Table of Debye temperature and density for crystals of space group Cmcm

The following table covers 13 crystals of space group Cmcm. Their Debye temperature and density are not measured values but results of MACE-MPA-0+D3(BJ) calculations that I carried out with MACE 0.3.16.

\begin{tabular}{lrr}
\hline
crystal & elastic Debye temperature (K) & density (g/cm³) \\
\hline
Ge3N2O3 & 583 & 5.589 \\
Y3NbO7 & 564 & 5.375 \\
BaSrZr2O6 & 504 & 5.702 \\
BaSrHf2O6 & 465 & 7.929 \\
SiPbO3 & 435 & 8.265 \\
CaAgPO4 & 422 & 4.431 \\
MgAgPO4 & 420 & 4.752 \\
CdAgPO4 & 326 & 5.880 \\
SrAgPO4 & 297 & 4.835 \\
LiAgS & 216 & 4.641 \\
CuAgSe & 188 & 7.183 \\
CuAgS & 162 & 6.278 \\
CsAgO & 131 & 4.819 \\
\hline
\end{tabular}

Sorting the crystals by density does not bring their Debye temperatures into any recognizable pattern.